The table below lists density of states near the Fermi level, mean nearest-neighbour distance and formation energy for 10 crystals of three elements, all calculated with PBE in Quantum ESPRESSO.

```
crystal	structure	DOS within 0.2 eV of the Fermi level (states/eV per atom)	mean nearest-neighbour distance (Å)	formation energy (eV/atom)
VFeO4	Cmmm	0.562	1.88	-1.7857
Ta5Al2C3	R-3m	0.193	2.33	-0.6027
HfMo3N4	Cmmm	0.684	2.18	-0.4870
Ti2AlCu	P4/mmm	0.924	2.73	-0.2574
FeNi2Rh	Pmm2	0.869	2.53	-0.0733
Al3CuAg	R3m	0.302	2.70	-0.0235
Na4Tl3Cu	P-4m2	0.390	3.15	-0.0137
TaCo2W2	I4/mmm	1.143	2.59	0.0876
In2AsN	P-4m2	0.152	2.36	0.1257
Fe2NiRu	P4/mmm	1.649	2.51	0.1287
```

Across these crystals, densities of states near the Fermi level and formation energies vary without evident connection.